Computed work function and density of states near the Fermi level of films that contain platinum

Below are the work function and density of states near the Fermi level of 9 films that contain platinum. All values were calculated at the WC level with SIESTA 5.4.2.

| crystal | crystal structure | film | work function (eV) | DOS within 0.2 eV of the Fermi level (states/eV per atom) |
|---|---|---|---|---|
| PdPtRh2(110) | – | 8 Å, Pt at the surface | 5.35 | 1.96 |
| Cu3AgPt(001) | – | 13 Å, Ag at the surface | 4.08 | 0.38 |
| FePt(110) | – | 8 Å, Fe at the surface | 4.88 | 1.09 |
| FePt2Ru(110) | – | 8 Å, Ru at the surface | 5.14 | 1.47 |
| NiPtSi2(010) | Pmn2_1 | 10.8 Å | 4.83 | 0.34 |
| FeCoPt2(110) | – | 8 Å, Co at the surface | 4.90 | 1.10 |
| PtSn2(111) | fluorite | 3.7 Å | 4.03 | 0.77 |
| PdPtSiGe(100) | Pmn2_1 | 3.6 Å | 4.84 | 0.56 |
| NiCu3Pt(001) | – | 13 Å, Ni at the surface | 4.01 | 1.04 |

As a rule, though not without exceptions, a larger work function goes together with a higher density of states near the Fermi level in this table. This does not hold for NiPtSi2(010) and NiCu3Pt(001). Although the work function of NiPtSi2(010) is larger (4.83 eV compared with 4.01 eV), its density of states near the Fermi level is lower (0.34 states/eV per atom compared with 1.04 states/eV per atom). With work functions of 4.88 eV and 4.83 eV, FePt(110) and NiPtSi2(010) hardly differ in this respect, whereas their densities of states near the Fermi level of 1.09 states/eV per atom and 0.34 states/eV per atom do.